Lattice parameter c, bulk modulus and longitudinal speed of sound of crystals of space group F222 that contain silicon from calculation

We calculated the lattice parameter c, bulk modulus and longitudinal speed of sound of 12 crystals of space group F222 that contain silicon with PBEsol as implemented in the unnamed plane-wave code, and the table that follows reports the values obtained.

```
crystal     c (Å)  bulk modulus (GPa)  longitudinal speed of sound (km/s)
WSiGe        9.02                 209                                 5.6
MoSiGe       8.83                 195                                 6.5
TiWSi4       8.52                 188                                 7.2
TiNbSi4      8.57                 169                                 8.3
TiVSi4       8.40                 169                                 8.8
TiWSi2Ge2    8.70                 169                                 6.1
TiNbSi2Ge2   8.67                 155                                 7.0
TiVSi2Ge2    8.53                 153                                 7.2
HfTiSi4      8.68                 148                                 6.8
ScVSi4       8.56                 140                                 8.3
HfTiSi2Ge2   8.83                 138                                 6.0
ZrTiSi2Ge2   8.84                 134                                 6.7
```

On the whole, the lattice parameter c is smaller where the longitudinal speed of sound is higher, even if not every pair of crystals follows this pattern. Not all crystals follow the trend, as TiNbSi4 and TiWSi4 show. The longitudinal speed of sound is higher for TiNbSi4 (8.3 km/s versus 7.2 km/s), but the lattice parameter c of TiNbSi4, 8.57 Å, is larger than that of TiWSi4, 8.52 Å. The lattice parameter c of WSiGe, 9.02 Å, is the largest in the set, whereas that of TiVSi4, 8.40 Å, is the smallest. The 3 crystals that contain vanadium have a mean lattice parameter c of 8.50 Å, while the remaining crystals average 8.74 Å.